The table lists the elastic constant C11 and Poisson's ratio of 12 crystals that contain tin, calculated with PBE in GPAW.

```
crystal,structure,C11 (GPa),Poisson's ratio
Sr2TiSnO6,Fm-3m,290,0.2509
GeSnO4,I-4m2,275,0.3210
MgSnN2,P-4m2,247,0.2851
CuRh2Sn,Heusler,221,0.3402
SnO2,rutile,215,0.2889
Si6GeSn,R3m,151,0.2215
SnSe,rock salt,124,0.2472
CdCu2Sn,P-6m2,84,0.4118
Ge2SnTe2Se,P3m1,82,0.2205
ZnSnSb2,I-42d,62,0.2689
CsKSnCl6,F-43m,15,0.3195
Cs2SnCl6,Fm-3m,14,0.2815
```

The highest Poisson's ratio in the set belongs to CdCu2Sn, at 0.4118, while Ge2SnTe2Se has the lowest Poisson's ratio, at 0.2205. No systematic trend connects the elastic constant C11 with the Poisson's ratio in the table.